A table of formation energy and minimum direct gap for crystals that contain potassium

Using VASP 6.6.1 with PBE, the formation energy and minimum direct gap were calculated for 12 crystals that contain potassium, and the table below gives the values. The mean atomic mass follows from the chemical formula alone and is not a result of the calculations.

```
crystal    structure  formation energy (eV/atom)  minimum direct gap (eV)  mean atomic mass (u)
K2BaSi4         Ima2                     -0.1632                     1.29                    47
K2TiAs2         Ibam                     -0.6522                     0.34                    55
KNa2AuO2        Imm2                     -0.8169                     0.23                    52
K5LiS6          Amm2                     -0.8795                     1.74                    33
KHgBr3          R-3c                     -1.0197                     0.22                    96
K6ZnS4        P6_3mc                     -1.0737                     2.00                    39
K2PbBr6       P4/mnc                     -1.1440                     0.67                    85
K2SnCl6       P4/mnc                     -1.4874                     2.70                    46
K3Cr2CuO8      P-3m1                     -1.8169                     1.17                    29
KCl        CsCl type                     -1.9037                     5.01                    37
RbKCl2        P4/mmm                     -1.9699                     4.88                    49
KLaZr2O6        Pmma                     -3.2389                     3.45                    46
```

K2BaSi4 has the highest formation energy in the table, -0.1632 eV/atom, and KLaZr2O6 the lowest formation energy, -3.2389 eV/atom. In most cases, a crystal with a larger minimum direct gap has a lower formation energy. Compared with KHgBr3, K2BaSi4 has the larger minimum direct gap (1.29 eV against 0.22 eV). Even so, its formation energy is higher: -0.1632 eV/atom against -1.0197 eV/atom. In the comparison of K5LiS6 with K2PbBr6, the tendency is broken once more. Here K5LiS6 has the larger minimum direct gap of the two, at 1.74 eV against 0.67 eV, whereas its formation energy of -0.8795 eV/atom is higher than the -1.1440 eV/atom of K2PbBr6. Taken on their own, the 3 crystals that contain oxygen give a mean formation energy of -1.9576 eV/atom, against -1.1437 eV/atom for the rest.